# Crystals of two elements: density and volume per atom

Values: density and volume per atom of 16 crystals of two elements, obtained from r2SCAN calculations run in the unnamed code. The mean atomic mass is not a calculated result but follows from the formula.

```
crystal   structure  density (g/cm³)  mean atomic mass (u)  volume per atom (Å³)
MgC2       P4_2/mnm             2.10                  16.1                 12.74
B2P        P6_3/mmc             3.14                  17.5                  9.26
TiO2       P4_2/nmc             4.49                  26.6                  9.84
NiO2           R-3m             4.89                  30.2                 10.26
Ti3C2      P6_3/mmc             4.53                  33.5                 12.29
Sc8H          I-4m2             2.93                  40.1                 22.68
GaN        P6_3/mmc             6.22                  41.9                 11.18
CdO2         P6/mmm             7.16                  48.1                 11.17
Zr3Si2       P4/mbm             5.85                  66.0                 18.73
Ta4N5          I4/m            13.12                  88.2                 11.16
MnSb      NiAs type             6.83                  88.3                 21.49
SnSe       wurtzite             4.77                  98.8                 34.42
AuCl       I4_1/amd             7.46                 116.2                 25.86
TaAs         I4_1md            12.25                 127.9                 17.34
BaTe      rock salt             4.99                 132.5                 44.05
HfSn3    Cu3Au type             9.31                 133.7                 23.84
```

The density ranges from 2.10 g/cm³ for MgC2 to 13.12 g/cm³ for Ta4N5. Where the density is higher, the mean atomic mass tends to be higher too. Ta4N5 goes against this: its density is higher than that of BaTe (13.12 g/cm³ against 4.99 g/cm³), yet its mean atomic mass is lower (88.2 u against 132.5 u). The lower density of BaTe comes from its larger volume per atom, 44.05 Å³ against 11.16 Å³ for Ta4N5. This outweighs its heavier atoms.